# Fermi velocity and density of states near the Fermi level in a set of crystals of space group P4/mmm

The table below lists the Fermi velocity and density of states near the Fermi level of 11 crystals of space group P4/mmm, calculated with LAK in VASP. Prior to these calculations, the structures had been relaxed with PBE.

\begin{tabular}{lrr}
\hline
crystal & mean Fermi velocity (×10⁵ m/s) & DOS within 0.2 eV of the Fermi level (states/eV per atom) \\
\hline
CoAgO2 & 4.660 & 0.40 \\
NaHgCl2 & 6.367 & 0.26 \\
BeFeNi2 & 5.815 & 0.40 \\
CoCuHg2 & 3.828 & 0.65 \\
FeCo2Ni & 3.965 & 0.65 \\
FeNiIr2 & 3.554 & 0.90 \\
CrMoC2 & 5.106 & 0.33 \\
PtW & 4.801 & 0.73 \\
CuHg2Ir & 7.137 & 0.38 \\
TiTaN2 & 8.085 & 0.45 \\
ZrHfN2 & 10.110 & 0.31 \\
\hline
\end{tabular}

- Among the entries, FeNiIr2 has the highest density of states near the Fermi level, at 0.90 states/eV per atom, and NaHgCl2 has the lowest density of states near the Fermi level, at 0.26 states/eV per atom.
- The density of states near the Fermi level and the Fermi velocity show a broad tendency to run in opposite directions. Crystals with a higher density of states near the Fermi level mostly have a lower Fermi velocity.
- The trend does not hold for all pairs. The density of states near the Fermi level of TiTaN2 is higher than that of CrMoC2 (0.45 states/eV per atom against 0.33 states/eV per atom), but its Fermi velocity is higher (8.085 ×10⁵ m/s against 5.106 ×10⁵ m/s).
- For the rest of the table the mean density of states near the Fermi level is 0.44 states/eV per atom, whereas for the 3 crystals that contain iron it is 0.65 states/eV per atom.